# Calculated minimum direct gaps for crystals of four elements

Below are minimum direct gaps of 12 crystals of four elements. None of the values is measured. They were computed in GPAW with r2SCAN. The structures were relaxed beforehand with PBE. The mean atomic mass is not a calculated result. It follows from the formula.

| crystal | structure | minimum direct gap (eV) | mean atomic mass (u) |
|---|---|---|---|
| Al5InWO12 | P1 | 3.387 | 32.9 |
| Ta4AgBiO12 | P-1 | 2.859 | 68.5 |
| Au2AsPO8 | C2 | 2.072 | 52.3 |
| Ga3InCu4O8 | P-3m1 | 1.465 | 44.1 |
| CaSc2TiO6 | R3 | 3.889 | 27.4 |
| ScInCu2O4 | P2/m | 1.576 | 43.9 |
| ZnCdSeS | Pmm2 | 1.351 | 72.2 |
| ZnGa4HgS8 | C2 | 2.065 | 57.2 |
| LiTa2CuO6 | R3 | 1.253 | 52.8 |
| GaInAsP | Pmm2 | 0.510 | 72.6 |
| Rb4PdPtF12 | R-3m | 2.124 | 48.4 |
| Li4ZrS3O | Cmc2_1 | 3.018 | 25.7 |

The largest minimum direct gap belongs to CaSc2TiO6, at 3.889 eV. The smallest belongs to GaInAsP, at 0.510 eV. The mean atomic mass and the minimum direct gap tend to move in opposite directions. Crystals with a higher mean atomic mass mostly have a smaller minimum direct gap. The trend fails for Ta4AgBiO12 and Ga3InCu4O8. By mean atomic mass, Ta4AgBiO12 is ahead: 68.5 u against 44.1 u. By minimum direct gap, the result is larger for Ta4AgBiO12: 2.859 eV against 1.465 eV. Of the crystals listed, 3 contain gallium. On average, their minimum direct gap is 1.347 eV. For the others it is 2.392 eV.